Table of density and lattice parameter b for crystals of space group Pc that contain sulfur

For 6 crystals of space group Pc that contain sulfur, the table shows the density and lattice parameter b. These were obtained from PBE calculations in VASP.

```
crystal,density (g/cm³),b (Å)
HfSnS4,5.5,6.525
GaAgSeS,5.0,8.352
ZrSnS4,4.3,6.581
Ru2SnSeS2,7.1,6.094
HfWS4,7.1,6.049
Zn3Cd3Te2Se2S2,5.2,8.544
```

As a tendency, the lattice parameter b is smaller in crystals whose density is higher. This does not hold for every pair. Zn3Cd3Te2Se2S2 and ZrSnS4 go against this tendency. The density of Zn3Cd3Te2Se2S2 is higher, 5.2 g/cm³ against 4.3 g/cm³. Yet its lattice parameter b is larger, 8.544 Å against 6.581 Å.

As is usual for PBE, the volumes are likely slightly too large and the densities slightly too low.